**Calculated lattice parameter a and band gap of crystals of space group P6_422**

The lattice parameter a and band gap of 11 crystals of space group P6_422 were calculated with PBEsol, using Quantum ESPRESSO, and are collected in the table.

| crystal | a (Å) | band gap (eV) |
|---|---|---|
| GeO2 | 5.383 | 3.207 |
| ZnTe | 4.262 | 0.471 |
| CrSi2 | 4.366 | 0.333 |
| TaSi2 | 4.762 | 0.000 |
| MgTe | 4.413 | 1.673 |
| VSi2 | 4.523 | 0.000 |
| SiO2 | 5.072 | 5.550 |
| CO2 | 4.258 | 6.241 |
| SnO2 | 5.974 | 1.959 |
| MoPb2 | 5.434 | 0.000 |
| CrSn2 | 5.248 | 0.000 |

No clear link between the lattice parameter a and the band gap can be seen here. Of all the entries, SnO2 has the largest lattice parameter a, at 5.974 Å. The smallest is that of CO2, at 4.258 Å. A similar lattice parameter a need not mean a similar band gap: ZnTe and CO2 have lattice parameters a of 4.262 Å and 4.258 Å but band gaps of 0.471 eV and 6.241 eV.